## Calculated Debye temperature and lattice parameter a of crystals with the cubic perovskite structure

The table below lists the Debye temperature and lattice parameter a of 7 crystals with the cubic perovskite structure, calculated with PBEsol in VASP.

```
crystal	elastic Debye temperature (K)	a (Å)
NaCdF3	289	4.3672
SrTaO3	461	4.0228
CaTaO3	424	3.9870
SrSiO3	820	3.6579
LaAlSe3	295	4.8796
GeSnO3	501	4.0094
CsSnI3	126	6.1585
```

Among the crystals considered, SrSiO3 has the highest Debye temperature (820 K) and CsSnI3 the lowest (126 K). As a rule, though not without exceptions, crystals whose lattice parameter a is larger have a lower Debye temperature. Not all crystals follow this pattern. The lattice parameter a is larger for SrTaO3 (4.0228 Å) than for CaTaO3 (3.9870 Å), whereas the Debye temperature of SrTaO3 (461 K) is higher than that of CaTaO3 (424 K). The 4 crystals that contain oxygen have a mean Debye temperature of 552 K, compared with 237 K for the remainder.